Calculated Debye temperature and elastic constant C12 of crystals of three elements

Calculations with PET-MAD-S 1.6, performed in UPET 0.3.1, provide the Debye temperature and elastic constant C12 of the 7 crystals of three elements gathered in the following table.

```
crystal          structure  elastic Debye temperature (K)  C12 (GPa)
Ti2MoN3              P-3m1                          699.7      157.8
HfSiSe              P4/nmm                          330.2       71.2
CaMoO3    cubic perovskite                          503.0      112.6
Al2RhRu            Heusler                          516.0      128.2
HfNb5N6                R32                          655.2      150.7
LiLaGa3              I-4m2                          314.9       44.4
HfZn3Ga3              R-3m                          311.4       53.2
```

At one end of the range stands Ti2MoN3, with an elastic constant C12 of 157.8 GPa, and at the other LiLaGa3, with 44.4 GPa. In most cases, a crystal with a higher Debye temperature than another also has a higher elastic constant C12. Not every pair follows this pattern. Although LiLaGa3 has a higher Debye temperature than HfZn3Ga3, 314.9 K versus 311.4 K, its elastic constant C12 of 44.4 GPa is lower than that of HfZn3Ga3, which is 53.2 GPa.